Below are the maximum shift of a host atom and maximum gap near the Fermi level of 11 point defects in crystals that contain antimony, all calculated in VASP 6.6.1 at the PBE level.

<table>
<tr><th>crystal</th><th>crystal structure</th><th>defect</th><th>max. shift of a host atom (Å)</th><th>max. gap near the Fermi level (eV)</th></tr>
<tr><td>GeSb2Te2Se2</td><td>–</td><td>Sb-on-Ge antisite, sheet, cell of 28 atoms</td><td>0.1</td><td>0.69</td></tr>
<tr><td>VSbC2</td><td>R3m</td><td>C vacancy (4-fold site), cell of 27 atoms</td><td>0.6</td><td>0.25</td></tr>
<tr><td>Bi2Sb2Te5Se</td><td>–</td><td>Se-on-Te antisite (next to 1 Bi and 2 Sb), sheet, cell of 20 atoms</td><td>0.0</td><td>0.62</td></tr>
<tr><td>Al3SbAs2</td><td>Imm2</td><td>Sb-on-Al antisite (next to 3 As and 1 Sb), cell of 30 atoms</td><td>0.4</td><td>0.40</td></tr>
<tr><td>Al2In3Sb4As</td><td>Cm</td><td>Sb-on-In antisite (site 3 of 3), cell of 30 atoms</td><td>0.2</td><td>0.29</td></tr>
<tr><td>Sb4Te5Se</td><td>Cm</td><td>Sb vacancy (site 2 of 4), cell of 29 atoms</td><td>0.3</td><td>0.48</td></tr>
<tr><td>Sb4Te3S3</td><td>–</td><td>Sb-on-S antisite (6-fold site), sheet, cell of 20 atoms</td><td>0.2</td><td>0.32</td></tr>
<tr><td>ScPtSb</td><td>half-Heusler</td><td>Sc vacancy, cell of 23 atoms</td><td>0.1</td><td>0.66</td></tr>
<tr><td>NbFeSb</td><td>half-Heusler</td><td>Sb-on-Nb antisite, cell of 24 atoms</td><td>0.0</td><td>0.56</td></tr>
<tr><td>NaSbSeS</td><td>R3m</td><td>Sb interstitial, cell of 29 atoms</td><td>1.4</td><td>0.44</td></tr>
<tr><td>Sb2Te2Se</td><td>Pm</td><td>Se interstitial, cell of 31 atoms</td><td>1.0</td><td>0.22</td></tr>
</table>

Where the maximum gap near the Fermi level is larger, the maximum shift of a host atom tends to be smaller. The trend fails for the Sb interstitial in NaSbSeS against the Sb-on-In antisite in Al2In3Sb4As. With the larger maximum gap near the Fermi level (0.44 eV against 0.29 eV), the Sb interstitial in NaSbSeS has the larger maximum shift of a host atom (1.4 Å against 0.2 Å). The Sb-on-Ge antisite in GeSb2Te2Se2 and the Se-on-Te antisite in Bi2Sb2Te5Se likewise run against the trend, since the maximum gap near the Fermi level of the Sb-on-Ge antisite in GeSb2Te2Se2 is larger, 0.69 eV compared with 0.62 eV, while its maximum shift of a host atom is larger, 0.1 Å compared with 0.0 Å.